**Calculated mean nearest-neighbour distance and density across crystals that contain vanadium**

Calculations with optB86b-vdW in VASP supply the mean nearest-neighbour distance and density of 10 crystals that contain vanadium, which the following table sets side by side. The mean atomic mass is simple arithmetic on the formula, not an output of the calculations.

\begin{tabular}{lrrr}
\hline
crystal & mean atomic mass (u) & mean nearest-neighbour distance (Å) & density (g/cm³) \\
\hline
VW2Si6 (Fmmm) & 65.24 & 2.59 & 8.105 \\
V5Ir (Cmmm) & 74.49 & 2.54 & 9.356 \\
HfTi2VN4 (Pmm2) & 47.65 & 2.12 & 8.064 \\
ZrHfV4H8 (I-4) & 34.40 & 1.82 & 6.997 \\
TaVC (P3m1) & 81.30 & 2.09 & 10.916 \\
VPt (P4/mmm) & 123.01 & 2.69 & 14.546 \\
VSiC2 (P3m1) & 25.76 & 1.91 & 3.928 \\
VNi4Mo (Pmmm) & 63.61 & 2.50 & 9.051 \\
TaVS5 (P2\_1/m) & 56.03 & 2.19 & 3.573 \\
VCrNi8 (P4/m) & 57.25 & 2.46 & 8.836 \\
\hline
\end{tabular}

Where the density is higher, the mean atomic mass tends to be higher too. With a density of 6.997 g/cm³, ZrHfV4H8 outranks TaVS5 at 3.573 g/cm³. Its mean atomic mass, however, comes out lower: 34.40 u for ZrHfV4H8 against 56.03 u for TaVS5. The heavier atoms of TaVS5 would by themselves raise its density, but they take up more room: 26.0 Å³ per atom against 8.2 Å³ in ZrHfV4H8. Since density is mean atomic mass over volume per atom, the larger volume makes TaVS5 the less dense of the two. Between TaVS5, at 3.573 g/cm³, and VPt, at 14.546 g/cm³, lie the densities of all the other crystals.